### A table of formation energy, band gap and volume per atom for crystals of space group C2 that contain magnesium

The formation energy, band gap and volume per atom of 9 crystals of space group C2 that contain magnesium were calculated with PBEsol in VASP, and the results are collected in the following table. The mean atomic mass is simply obtained from the formula of each crystal, not from the calculations.

```
crystal      formation energy (eV/atom)  band gap (eV)  volume per atom (Å³)  mean atomic mass (u)
MgAl2Se2S2                        -1.07          2.829                23.302                 42.90
MgGe3O7                           -1.94          2.797                11.167                 32.20
Mg3Zn3Al4N8                       -0.79          1.883                11.182                 27.17
Mg2Cd2Te3Se                       -0.66          1.366                31.997                 91.90
Mg2Cd3HgTe6                       -0.48          0.856                33.994                112.67
Mg2Zn3HgO6                        -1.67          0.590                12.643                 45.11
LuY3Mg2                            0.04          0.000                27.686                 81.72
Lu3YMg2                            0.06          0.000                26.737                110.40
MgCrSi                             0.08          0.000                15.458                 34.80
```

The formation energy and the band gap tend to move in opposite directions: where the formation energy is higher, the band gap is usually smaller. Mg3Zn3Al4N8 and Mg2Zn3HgO6 go against this tendency. Mg3Zn3Al4N8 has the higher formation energy (-0.79 eV/atom against -1.67 eV/atom), yet its band gap is larger: 1.883 eV against 0.590 eV.

Calculations of this kind do not show whether all of these crystals can actually be made, and some of them exist only on paper.